Crystals that contain iron, calculated density of states near the Fermi level and maximum atomic spin moment

This table contains 12 crystals that contain iron and their density of states near the Fermi level and maximum atomic spin moment, each calculated with PBE in GPAW 26.7.0. Prior to these calculations, the structures were relaxed with LDA.

```
crystal,structure,DOS within 0.2 eV of the Fermi level (states/eV per atom),max. spin moment of an atom (μB)
FeHSe2,Pnnm,0.398,0.67
FeCoRuSi,F-43m,0.527,2.74
FeCoPb2O6,Fm-3m,0.586,2.59
Fe5Ni2Pt3,P2/m,0.597,2.72
Mn2FeAuO4,Pmmm,0.750,4.10
HfTa2Fe,P4/mmm,0.819,0.85
Fe7Pt,Im-3m,0.830,2.54
Fe7Co,Im-3m,0.862,2.29
Fe4Si3Pb,R3,0.875,1.35
Fe7Pd,Im-3m,1.021,2.49
Fe5Co3Ni2,P4/mmm,1.043,2.68
Fe3RhN,Pm-3m,1.185,2.14
```

Of the crystals listed, Mn2FeAuO4 has the largest maximum atomic spin moment (4.10 μB) and FeHSe2 the smallest maximum atomic spin moment (0.67 μB). No consistent relation between the density of states near the Fermi level and the maximum atomic spin moment is apparent here.

Calculations of this kind say nothing about whether each of these crystals can be prepared. Several are hypothetical.